**Values of density and density of states near the Fermi level in crystals that contain tellurium**

Calculations with rev-vdW-DF2, run in VASP 6.6.1, provide the density and density of states near the Fermi level of the 12 crystals that contain tellurium below.

```
crystal	structure	density (g/cm³)	DOS within 0.2 eV of the Fermi level (states/eV per atom)
HfTeSe	C2/m	7.7	0.14
TiMoTe4	P-3m1	7.0	0.50
HfTeS	P3m1	7.2	0.30
GaGe2BiTe5	P3m1	6.8	0.41
ReTeS	P-3m1	9.2	0.73
PtTeSe	P-3m1	9.7	0.36
HfTeSe	P2_1/m	7.6	0.16
PtTeSe	P-6m2	9.6	0.54
FeTe2	CdI2 type	7.5	1.16
Zr2SnTe6	P-3m1	6.4	0.36
HfTeSe	P3m1	7.8	0.20
HfTeO	P3m1	9.0	0.31
```

FeTe2 shows the highest density of states near the Fermi level in the table, at 1.16 states/eV per atom, while HfTeSe (C2/m) shows the lowest density of states near the Fermi level, at 0.14 states/eV per atom. In these crystals, the density of states near the Fermi level does not follow the density in any clear way. The density hardly differs between HfTeSe (P2_1/m) and FeTe2, at 7.6 g/cm³ and 7.5 g/cm³, while the density of states near the Fermi level differs clearly, at 0.16 states/eV per atom and 1.16 states/eV per atom. The density of states near the Fermi level drops steadily along HfTeO 0.31 states/eV per atom, HfTeS 0.30 states/eV per atom, HfTeSe (P3m1) 0.20 states/eV per atom, where a single element descends its group.